The table below lists maximum zone-centre phonon frequency without LO shift, minimum optical phonon frequency and lattice parameter b for 7 crystals of space group Pm that contain germanium, all calculated with MACE-MPA-0+D3(BJ) in MACE.

<table>
<tr><th>crystal</th><th>max. phonon at Γ, no LO shift (cm⁻¹)</th><th>min. optical phonon at Γ (cm⁻¹)</th><th>b (Å)</th></tr>
<tr><td>NiPtRu2Ge4</td><td>263.69</td><td>86.99</td><td>3.3087</td></tr>
<tr><td>GeSnSe2S2</td><td>316.33</td><td>69.06</td><td>3.5995</td></tr>
<tr><td>GeSn3Se3S5</td><td>319.36</td><td>26.53</td><td>3.6444</td></tr>
<tr><td>Zn5Ge3O8</td><td>628.23</td><td>30.18</td><td>3.1587</td></tr>
<tr><td>SiGeSnN4</td><td>832.48</td><td>56.54</td><td>3.1487</td></tr>
<tr><td>SiGe4SnN8</td><td>878.33</td><td>79.71</td><td>3.1177</td></tr>
<tr><td>Si2Ge3SnN8</td><td>939.68</td><td>87.75</td><td>3.0823</td></tr>
</table>

GeSn3Se3S5 comes out with the largest lattice parameter b, 3.6444 Å. The smallest lattice parameter b belongs to Si2Ge3SnN8, at 3.0823 Å. Roughly speaking, maximum zone-centre phonon frequency without LO shift runs against lattice parameter b: a larger lattice parameter b mostly goes with a lower maximum zone-centre phonon frequency without LO shift. GeSn3Se3S5 and NiPtRu2Ge4 don't fit this. The lattice parameter b of GeSn3Se3S5 is larger (3.6444 Å vs. 3.3087 Å), but its maximum zone-centre phonon frequency without LO shift of 319.36 cm⁻¹ is higher than the 263.69 cm⁻¹ of NiPtRu2Ge4. Among the crystals, 3 contain silicon. Their mean lattice parameter b is 3.1162 Å, against 3.4278 Å for the remaining ones. One caveat: calculations of this type can't tell whether all of these crystals can be made, and some are only on paper.